### Band gaps of crystals of space group P-1

We calculated band gaps for 9 crystals of space group P-1 with HSE06@PBE, using GPAW 26.7.0, and put the results in the table below. All structures had already been relaxed with r2SCAN before these calculations. The mean atomic mass follows directly from the chemical formula, so no calculation was needed for it.

\begin{tabular}{lrr}
\hline
crystal & band gap (eV) & mean atomic mass (u) \\
\hline
ZrHfGe2O8 & 4.420 & 45.25 \\
In2PO5 & 3.245 & 42.58 \\
ZrHfSiGeO8 & 3.322 & 41.54 \\
SrGe2O5 & 4.205 & 39.11 \\
Ga8GeSnO16 & 3.956 & 38.66 \\
CaGe2O5 & 4.512 & 33.17 \\
NbAlO4 & 4.712 & 30.65 \\
NaAs3H2O9 & 4.966 & 26.25 \\
Ca3CdC4O12 & 6.065 & 23.63 \\
\hline
\end{tabular}

Of all the crystals listed, Ca3CdC4O12 comes out with the largest band gap, 6.065 eV, while In2PO5 has the smallest, 3.245 eV. Mean atomic mass and band gap mostly pull in opposite directions in this table. It doesn't hold for ZrHfGe2O8 compared with ZrHfSiGeO8. Its mean atomic mass is higher (45.25 u against 41.54 u), yet its band gap, at 4.420 eV, is larger than that of ZrHfSiGeO8, at 3.322 eV.